# Band gap and ionisation energy, computed for single layers

So what's in the table: 8 single layers, with band gap and ionisation energy for each, worked out using HSE06 in VASP 6.6.1. The structures themselves were relaxed beforehand with PBEsol.

| crystal | band gap (eV) | ionisation energy (eV) |
|---|---|---|
| Mg3Br4Cl2 | 6.47 | 8.411 |
| MgBr2 | 6.11 | 8.179 |
| BN | 5.62 | 6.619 |
| ZnCdBr4 | 4.73 | 7.859 |
| NiBr2 | 3.32 | 7.182 |
| BiSBr | 2.44 | 7.298 |
| CrIO | 1.82 | 5.663 |
| ZrTiSnS6 | 1.59 | 6.895 |

There's a general trend here: the larger the band gap, the higher the ionisation energy, more or less. BN and BiSBr don't follow the trend. The band gap of BN is 5.62 eV, that of BiSBr 2.44 eV, yet BN has the lower ionisation energy: 6.619 eV against 7.298 eV. Mg3Br4Cl2 has the highest ionisation energy here, 8.411 eV. At the other end is CrIO, with 5.663 eV. If you split off the 5 crystals that contain bromine, their average ionisation energy is 7.786 eV, compared with 6.392 eV for the others.